This table collects calculated band gaps for 15 crystals that contain oxygen. The calculations used HSE06 and were carried out in the unnamed plane-wave code. All structures had previously been relaxed with PBE. The column for mean atomic mass is derived from the formula of each crystal and involves no calculation.

```
crystal     structure  mean atomic mass (u)  band gap (eV)
Mn2CoO3         P-3m1                  36.1          2.921
BaSrTiRuO6   P4_2/mmc                  47.0          0.000
ScHO2            Pnma                  19.5          6.498
La4ZnPdO8        C2/m                  61.1          2.026
Ba2TiPbO6      P4/mmm                  62.6          1.649
BaSrHf2O6        Pmm2                  67.8          5.207
HfTiPb2O6      P4/mmm                  73.7          3.599
LaTiO3         I4/mcm                  47.0          0.000
HfGeO4           Pmmn                  52.5          3.215
AuAsO2           R-3m                  76.0          1.202
SrFe2SnO6      P4/mmm                  41.4          0.000
Rb2NiO2        I4/mmm                  52.3          3.850
Ba2SrZr3O9     P4/mmm                  52.0          4.673
KLaZr2O6         Pmm2                  45.6          4.854
TiSi3O8          Pmm2                  21.7          3.490
```

Knowing the mean atomic mass of a crystal here says little about its band gap.